Crystals of space group Ia-3: volume per atom and band gap

VASP calculations with PBEsol provided the volume per atom and band gap of the 10 crystals of space group Ia-3 in the table. The column of mean atomic mass depends only on the formula of each crystal, not on the calculations.

| crystal | mean atomic mass (u) | volume per atom (Å³) | band gap (eV) |
|---|---|---|---|
| Sn | 119 | 31.4 | 0.0 |
| Ge | 73 | 20.9 | 0.0 |
| La2O3 | 65 | 17.9 | 3.4 |
| Zn3P2 | 52 | 17.9 | 0.2 |
| Y2O3 | 45 | 14.6 | 4.1 |
| Co2O3 | 33 | 8.6 | 0.2 |
| Mn2O3 | 32 | 10.3 | 0.0 |
| Si | 28 | 18.0 | 0.0 |
| Sc2O3 | 28 | 11.8 | 3.8 |
| C | 12 | 5.5 | 2.3 |

The table shows a tendency for the mean atomic mass to rise with the volume per atom. Contrary to this tendency, the mean atomic mass of Si (28 u) is lower than that of Y2O3 (45 u), even though the volume per atom of Si (18.0 Å³) is larger than that of Y2O3 (14.6 Å³). Moving one element down its group gives the series Sc2O3 11.8 Å³, Y2O3 14.6 Å³, La2O3 17.9 Å³, along which the volume per atom rises throughout. The volume per atom ranges from 5.5 Å³ for C to 31.4 Å³ for Sn. Compared with measurement, the band gaps from PBEsol are typically too small.